This table contains 9 crystals of space group C2/m. Their formation energy, density and band gap were computed with HSE06 in the unnamed plane-wave code. The mean atomic mass listed in the table is obtained from the formula alone.

| crystal | mean atomic mass (u) | formation energy (eV/atom) | density (g/cm³) | band gap (eV) |
|---|---|---|---|---|
| Sc3Ga4InO12 | 36.0 | -2.577 | 5.4 | 4.381 |
| ScIn2Cu3O6 | 46.8 | -1.643 | 5.8 | 2.427 |
| Ca3Zr2HfN6 | 47.1 | -1.618 | 6.0 | 1.415 |
| SrW2O6 | 61.3 | -2.380 | 7.3 | 2.574 |
| La2GaAg3O6 | 63.9 | -1.839 | 6.4 | 3.217 |
| Ba2YTaO6 | 64.1 | -3.295 | 7.1 | 5.106 |
| AlGa2Au3O6 | 71.1 | -1.435 | 10.1 | 1.359 |
| HfCu2Se3 | 90.4 | -0.907 | 7.1 | 1.389 |
| SnPb3Te4 | 156.3 | -0.418 | 7.6 | 0.874 |

With 10.1 g/cm³, the density of AlGa2Au3O6 is the highest in the table. That of Sc3Ga4InO12, 5.4 g/cm³, is the lowest. As a rule, crystals whose mean atomic mass is higher also have a higher density. An exception is formed by Ba2YTaO6 and SrW2O6: Ba2YTaO6 has the higher mean atomic mass (64.1 u against 61.3 u), yet its density is lower (7.1 g/cm³ against 7.3 g/cm³).